# Crystals that contain silicon: volume per atom, formation energy and density of states near the Fermi level

Calculated values of volume per atom, formation energy and density of states near the Fermi level for 14 crystals that contain silicon follow. Method: PBEsol. Program: VASP 6.6.1.

\begin{tabular}{lrrrr}
\hline
crystal & structure & volume per atom (Å³) & formation energy (eV/atom) & DOS within 0.2 eV of the Fermi level (states/eV per atom) \\
\hline
WSi2C3 & I-4m2 & 11.2 & 0.2507 & 0.543 \\
ZrHfTa2Si4 & Pm & 15.9 & -0.7182 & 0.401 \\
FeNiSi4 & R-3m & 12.7 & -0.4809 & 0.407 \\
Si3Ge2C & I-4m2 & 17.0 & 0.2722 & 0.084 \\
ZrTiPd2Si4 & Pm & 15.2 & -0.5851 & 0.416 \\
ScAuSi & P-6m2 & 17.3 & -0.8343 & 0.366 \\
NbVW2Si5 & Cm & 13.8 & -0.3547 & 0.325 \\
CoNiMoSi3 & R3m & 13.3 & -0.3504 & 0.624 \\
Nb2Ru3MoSi3 & Amm2 & 14.3 & -0.5981 & 0.721 \\
TiNiSi2Ge2 & C2 & 14.1 & -0.1927 & 0.568 \\
ScNbSi2 & Amm2 & 16.3 & -0.4604 & 0.708 \\
Y3Si2F & P-4m2 & 22.7 & -1.1514 & 0.774 \\
Ti2CdSiO6 & P-3m1 & 11.3 & -2.2024 & 0.362 \\
BaSi2 & R-3m & 25.5 & -0.3684 & 0.377 \\
\hline
\end{tabular}

Across these crystals, formation energy and density of states near the Fermi level vary without a clear connection. For NbVW2Si5 the formation energy is −0.3547 eV/atom and the density of states near the Fermi level is 0.325 states/eV per atom. For CoNiMoSi3 they are −0.3504 eV/atom and 0.624 states/eV per atom, so only the density of states near the Fermi level differs clearly. The highest density of states near the Fermi level belongs to Y3Si2F (0.774 states/eV per atom), the lowest density of states near the Fermi level to Si3Ge2C (0.084 states/eV per atom).